The table lists 13 crystals of space group I4/m with their minimum optical phonon frequency, elastic constant C13 and elastic constant C33. All values were calculated with PET-OMAD-S in UPET 0.3.1.

```
crystal	min. optical phonon at Γ (cm⁻¹)	C13 (GPa)	C33 (GPa)
Cs5Br4Cl	32.46	4.6	29.6
Mg4Sc	157.20	31.8	62.7
Ba2CaReS6	44.58	51.9	88.9
Li4SnO4	113.54	48.9	90.2
CdPb4Te5	-32.65	7.3	107.7
B2Te5	78.80	15.5	115.4
Sn4S5	67.98	30.8	119.6
ScAu4	73.56	122.2	185.3
YIn4N5	131.49	103.3	252.2
YAl4N5	-169.59	136.7	352.9
AgW4	129.47	224.3	374.5
Sc4AlN5	107.99	106.6	400.9
HfNb4N5	99.05	131.3	674.8
```

HfNb4N5 has the highest elastic constant C33 in the table, at 674.8 GPa. Cs5Br4Cl has the lowest elastic constant C33, at 29.6 GPa. On the whole, a crystal with a higher elastic constant C13 also has a higher elastic constant C33. This is a tendency, not a law. Mg4Sc and CdPb4Te5 break the pattern. With 31.8 GPa against 7.3 GPa, Mg4Sc has the higher elastic constant C13. Its elastic constant C33 of 62.7 GPa is lower than the 107.7 GPa of CdPb4Te5. The same happens with Ba2CaReS6 and B2Te5. Of the two, Ba2CaReS6 has the higher elastic constant C13: 51.9 GPa as against 15.5 GPa. But the elastic constant C33 of Ba2CaReS6 is lower than that of B2Te5, at 88.9 GPa as against 115.4 GPa. Take the averages. The 4 crystals that contain nitrogen come to 420.2 GPa in elastic constant C33, and the rest to 130.4 GPa. In this table, a negative frequency stands for an imaginary one. An imaginary frequency means the structure is not stable in this form.